Calculated values of ionisation energy, mean nearest-neighbour distance and minimum direct gap for 16 films with (110) faces that contain selenium follow. Method: r2SCAN. Program: VASP.

```
crystal        crystal structure                     film  ionisation energy (eV)  mean nearest-neighbour distance (Å)  minimum direct gap (eV)
Na2Se(110)          antifluorite                    9.7 Å                   4.791                                2.868                    2.669
Sn4PbSe5(110)             I4/mmm                    6.0 Å                   4.240                                2.729                    1.062
Li2Se(110)          antifluorite                    8.5 Å                   5.494                                2.523                    3.770
CsYHgSe3(110)               Cmcm                    4.1 Å                   5.059                                2.755                    2.340
SnSe(110)              rock salt                   12.6 Å                   4.530                                2.776                    0.797
Hg3TeSe2(110)                  –   7 Å, Se at the surface                   5.600                                2.707                    0.662
ZrSeS(110)                  Imma                    5.3 Å                   6.026                                2.474                    1.576
InAgSe2(110)               I-42d                   10.7 Å                   5.883                                2.576                    1.317
Sr2SeS(110)               P4/mmm                   12.4 Å                   4.766                                3.029                    2.839
GeSnSe2(110)              Cmc2_1                    8.3 Å                   4.783                                2.604                    1.023
Mg3Te2Se(110)                  –  12 Å, Se at the surface                   4.694                                2.725                    1.219
Mg2SeS(110)               P4/mmm                    5.3 Å                   5.947                                2.575                    3.537
HgSe(110)            zinc blende                    4.3 Å                   5.554                                2.591                    1.373
CdSe(110)            zinc blende                    8.8 Å                   6.000                                2.605                    1.777
Cd3TeSe2(110)             Cmc2_1                    8.7 Å                   5.921                                2.631                    1.923
Pb3TeSe2(110)               P2/m                    7.6 Å                   5.026                                2.879                    1.059
```

As a rule, the mean nearest-neighbour distance is smaller where the ionisation energy is higher. The tendency fails for CdSe(110) compared with Li2Se(110): ionisation energy 6.000 eV against 5.494 eV, yet mean nearest-neighbour distance 2.605 Å against 2.523 Å, so its mean nearest-neighbour distance is larger despite its higher ionisation energy. The same reversal holds for Pb3TeSe2(110) relative to Sn4PbSe5(110): a higher ionisation energy (5.026 eV against 4.240 eV) together with a larger mean nearest-neighbour distance (2.879 Å against 2.729 Å).